Crystals of four elements, minimum direct gap, effective electron mass and effective hole mass

Table of minimum direct gap, effective electron mass and effective hole mass, calculated with r2SCAN+rVV10 in the unnamed plane-wave code, covering 10 crystals of four elements. These calculations use geometries relaxed earlier with PBEsol. The mean atomic mass needs no calculation beyond the formula.

| crystal | minimum direct gap (eV) | electron mass (mₑ) | mean atomic mass (u) | hole mass (mₑ) |
|---|---|---|---|---|
| Zr2Hf2TiO10 (R-3m) | 2.5 | 3.415 | 49.8 | 0.9 |
| Sr3Zr2TiO9 (Cmmm) | 3.3 | 0.723 | 42.5 | 1.4 |
| Zr2TiPb3O9 (Amm2) | 3.3 | 1.294 | 66.4 | 0.6 |
| BaSc2HfO6 (P4/mmm) | 2.0 | 0.632 | 50.2 | 1.1 |
| AlIn4As2P3 (R3m) | 0.9 | 0.074 | 72.9 | 0.2 |
| Sc3Ga2InN6 (Cm) | 1.9 | 0.492 | 39.4 | 0.7 |
| TaNbAl2O8 (Cm) | 4.4 | 1.526 | 38.0 | 2.8 |
| ZnHgPb2S4 (Cm) | 1.2 | 0.266 | 101.1 | 1.0 |
| La2ScAlO6 (P4/mmm) | 3.4 | 0.587 | 44.6 | 0.8 |
| BaHfAl2O6 (P4/mmm) | 3.0 | 0.566 | 46.6 | 2.1 |

Where the effective electron mass is larger, the minimum direct gap tends to be larger as well. Zr2Hf2TiO10 goes against this: its effective electron mass is larger than that of La2ScAlO6 (3.415 mₑ against 0.587 mₑ), yet its minimum direct gap of 2.5 eV is smaller than the 3.4 eV of La2ScAlO6. Zr2Hf2TiO10 has the largest effective electron mass, at 3.415 mₑ. AlIn4As2P3 has the smallest, at 0.074 mₑ. The 3 crystals that contain zirconium have a mean effective electron mass of 1.811 mₑ, the others one of 0.592 mₑ.